# Crystals that contain sulfur, with calculated density of states near the Fermi level, maximum atomic spin moment and degree of spin polarisation near the Fermi level

Values of density of states near the Fermi level, maximum atomic spin moment and degree of spin polarisation near the Fermi level for 8 crystals that contain sulfur. They were calculated in VASP 6.6.1 with rSCAN. Relaxation of the structures was done earlier, with PBE+D3(BJ).

| crystal | structure | DOS within 0.2 eV of the Fermi level (states/eV per atom) | max. spin moment of an atom (μB) | degree of spin polarisation (%) |
|---|---|---|---|---|
| ReMoSeS3 | P3m1 | 0.38 | 0.671 | 55.5 |
| ReWSe3S | P3m1 | 0.39 | 0.842 | 72.9 |
| ReWSeS3 | P3m1 | 0.36 | 0.678 | 62.0 |
| TaReSe3S | P3m1 | 0.60 | 0.483 | 12.1 |
| V2Se2S | P-3m1 | 0.70 | 2.007 | 100.0 |
| VSBrCl | Imm2 | 0.25 | 1.543 | 97.6 |
| VPtS4 | P2/m | 0.42 | 1.315 | 65.7 |
| VReSeS3 | P3m1 | 0.49 | 0.819 | 5.5 |

Maximum atomic spin moment ranges from 0.483 μB for TaReSe3S to 2.007 μB for V2Se2S. The maximum atomic spin moment follows the degree of spin polarisation near the Fermi level in most cases. A higher degree of spin polarisation near the Fermi level tends to mean a larger maximum atomic spin moment. ReMoSeS3 goes against this: its degree of spin polarisation near the Fermi level is higher than that of VReSeS3 (55.5 % against 5.5 %), yet its maximum atomic spin moment is smaller (0.671 μB against 0.819 μB). Mean maximum atomic spin moment: 0.699 μB for the 5 crystals that contain rhenium, 1.622 μB for the rest.